For 14 crystals of space group P-6m2 I computed the mean nearest-neighbour distances using PBE as implemented in GPAW. The values are collected below. The mean atomic mass is not a result of the calculations. It follows directly from the formula.

| crystal | mean nearest-neighbour distance (Å) | mean atomic mass (u) |
|---|---|---|
| Na3BrCl2 | 2.89 | 36.63 |
| ZnSnN2 | 2.12 | 53.03 |
| VGeH | 2.10 | 41.53 |
| Mn2SbAs | 2.60 | 76.64 |
| Y2ScAlO6 | 2.03 | 34.57 |
| HfAlW | 2.74 | 129.77 |
| Al2CuAg | 2.64 | 56.34 |
| HfSiN2 | 2.12 | 58.65 |
| Mn4SbAs3 | 2.55 | 70.78 |
| K3BrCl2 | 3.22 | 44.68 |
| TiTaCu2 | 2.77 | 88.98 |
| CaMg4Hf | 3.02 | 52.63 |
| Li3BrCl2 | 2.63 | 28.60 |
| HfTaC2 | 2.26 | 95.87 |

Of all entries, K3BrCl2 comes out with the largest mean nearest-neighbour distance (3.22 Å), while Y2ScAlO6 has the smallest (2.03 Å). The mean atomic mass and the mean nearest-neighbour distance appear unrelated here. In the series Li3BrCl2 2.63 Å, Na3BrCl2 2.89 Å, K3BrCl2 3.22 Å, where only one element changes down its group, the mean nearest-neighbour distance increases every time.